Results for crystals of the NiAs type that contain germanium: volume per atom, density of states near the Fermi level and lattice parameter c

Calculations with PBE in Quantum ESPRESSO provided the volume per atom, density of states near the Fermi level and lattice parameter c of 6 crystals of the NiAs type that contain germanium, which are listed in the table below. PBE tends to give slightly larger volumes than measured, so the resulting densities are slightly too low.

| crystal | volume per atom (Å³) | DOS within 0.2 eV of the Fermi level (states/eV per atom) | c (Å) |
|---|---|---|---|
| GeTe | 27.8 | 0.1 | 7.2959 |
| ZrGe | 21.5 | 0.4 | 6.8472 |
| PdGe | 17.3 | 0.4 | 5.8376 |
| NiGe | 14.2 | 0.5 | 4.9378 |
| GeSn | 25.2 | 0.5 | 6.8680 |
| RuGe | 15.7 | 0.6 | 6.0643 |

Crystals with a larger lattice parameter c tend to have a larger volume per atom as well. The comparison of RuGe with PdGe departs from the trend: the lattice parameter c is 6.0643 Å for RuGe and 5.8376 Å for PdGe, but the volume per atom is 15.7 Å³ and 17.3 Å³, so RuGe has the smaller value. The largest volume per atom in the table belongs to GeTe (27.8 Å³), the smallest to NiGe (14.2 Å³).